### Crystals that contain nickel: calculated density and volume per atom

The density and volume per atom reported here for 11 crystals that contain nickel are calculated values. I obtained them with MACE-MPA-0, as implemented in MACE 0.3.16, and list them in the table. The mean atomic mass follows from the formula and does not depend on the calculations.

```
crystal            density (g/cm³)  volume per atom (Å³)  mean atomic mass (u)
CaNi2O4 (I4_1/a)               4.7                 11.22                    32
MnNi (P4/mmm)                  7.5                 12.63                    57
Al8Cd2NiPt (P2/m)              5.2                 18.57                    58
Fe3NiB4 (Cm)                   7.1                  7.84                    34
NiMo (Pmma)                    9.8                 13.15                    77
NiAu (CsCl type)              14.7                 14.48                   128
Li2Mn3NiO8 (R-3m)              4.2                 10.34                    26
Ni6Ge2P (P-62m)                8.3                 11.80                    59
Ni4W (I4/m)                   11.8                 11.77                    84
BaCoNiAs2 (I-4m2)              6.7                 20.21                    81
La2Ni3 (Cmce)                  7.8                 19.39                    91
```

As a rule, though not without exception, a crystal with a higher mean atomic mass also has a larger volume per atom here. An exception is Ni4W: its mean atomic mass of 84 u is higher than that of Al8Cd2NiPt (58 u), but its volume per atom is smaller, 11.77 Å³ compared with 18.57 Å³. The crystals MnNi and Al8Cd2NiPt have nearly the same mean atomic mass, 57 u and 58 u, yet their volumes per atom differ clearly, 12.63 Å³ against 18.57 Å³.